# Volume per atom and band gap of crystals of space group R32

The table below contains 7 crystals of space group R32. For each of them it gives the volume per atom and band gap, which were calculated with HSE06 using the unnamed code.

| crystal | volume per atom (Å³) | band gap (eV) |
|---|---|---|
| Au5Sn | 18.40 | 0.000 |
| BaTiAl2O6 | 10.75 | 2.999 |
| ZrAl2PbO6 | 10.41 | 3.309 |
| BaZrAl2O6 | 10.77 | 4.605 |
| BaHfAl2O6 | 10.75 | 4.791 |
| SrZrAl2O6 | 10.17 | 5.135 |
| CaZrAl2O6 | 9.79 | 5.341 |

CaZrAl2O6 has the largest band gap in this set, 5.341 eV, while Au5Sn has the smallest, 0.000 eV. As a general tendency, the volume per atom is smaller where the band gap is larger. Not every pair follows the trend. BaZrAl2O6, whose band gap is larger than that of BaTiAl2O6 (4.605 eV versus 2.999 eV), has a volume per atom of 10.77 Å³, which is larger than the 10.75 Å³ found for BaTiAl2O6. For the 4 crystals in the table that contain zirconium, the band gap averages 4.598 eV, while the remaining crystals average 2.597 eV.